Calculated density and lattice parameter a of crystals of space group P4/mmm that contain tellurium

Here we collect the density and lattice parameter a of 9 crystals of space group P4/mmm that contain tellurium. The values come from calculations with revTPSS, run in VASP. The mean atomic mass is not a calculated result. It follows from the formula.

```
crystal,density (g/cm³),a (Å),mean atomic mass (u)
Hg4TeSe2S,9.6,4.101,140
Pb4TeSe2S,8.0,4.389,143
SnPbTe2,7.3,4.540,145
SnPbTeSe,7.2,4.437,133
SnPbTeS,6.8,4.389,121
Sn2TeS,5.8,4.306,99
Ge4TeSe2S,5.6,4.008,76
Ge2TeS,5.5,4.032,76
Mg2TeS,3.9,3.987,52
```

In most cases, a higher mean atomic mass comes with a larger lattice parameter a. An exception is Hg4TeSe2S. Its mean atomic mass of 140 u is higher than the 121 u of SnPbTeS. Its lattice parameter a of 4.101 Å is smaller than the 4.389 Å of SnPbTeS. In this table, the lattice parameter a of SnPbTe2 is the largest, at 4.540 Å. That of Mg2TeS is the smallest, at 3.987 Å. A mean lattice parameter a of 4.439 Å holds for the 4 crystals that contain lead. The other crystals have a mean lattice parameter a of 4.087 Å.